The electron affinity, band gap and mean nearest-neighbour distance of 7 films that contain copper are listed in the table below. All values were calculated at the HSE06 level with the unnamed code.

```json
[
  {"crystal": "CaCu2S2(11-20)", "crystal structure": "P-3m1", "film": "3.8 Å", "electron affinity (eV)": 2.30, "band gap (eV)": 2.38, "mean nearest-neighbour distance (Å)": 2.345},
  {"crystal": "Cu2GeSe2S(100)", "crystal structure": "Cmc2_1", "film": "17.3 Å", "electron affinity (eV)": 4.11, "band gap (eV)": 1.36, "mean nearest-neighbour distance (Å)": 2.301},
  {"crystal": "In2CuAgTe2Se2(100)", "crystal structure": "C2", "film": "15.2 Å", "electron affinity (eV)": 4.08, "band gap (eV)": 1.40, "mean nearest-neighbour distance (Å)": 2.563},
  {"crystal": "Cu2SiS3(100)", "crystal structure": "Cmc2_1", "film": "16.2 Å", "electron affinity (eV)": 3.17, "band gap (eV)": 2.70, "mean nearest-neighbour distance (Å)": 2.167},
  {"crystal": "AlCuO2(10-10)", "crystal structure": "P6_3/mmc", "film": "7.4 Å", "electron affinity (eV)": 2.67, "band gap (eV)": 2.76, "mean nearest-neighbour distance (Å)": 1.849},
  {"crystal": "HfCu2Se3(110)", "crystal structure": "C2/m", "film": "7.5 Å", "electron affinity (eV)": 3.80, "band gap (eV)": 2.14, "mean nearest-neighbour distance (Å)": 2.393},
  {"crystal": "CuWO4(010)", "crystal structure": "P2/c", "film": "16.6 Å", "electron affinity (eV)": 6.34, "band gap (eV)": 2.83, "mean nearest-neighbour distance (Å)": 1.843}
]
```

Among the crystals considered, CuWO4(010) has the largest electron affinity, at 6.34 eV, while the smallest electron affinity, 2.30 eV, is obtained for CaCu2S2(11-20). No consistent trend linking the electron affinity to the mean nearest-neighbour distance can be identified from the values listed. The mean nearest-neighbour distance of AlCuO2(10-10) and CuWO4(010) is almost the same (1.849 Å and 1.843 Å), but their electron affinity differs clearly (2.67 eV and 6.34 eV).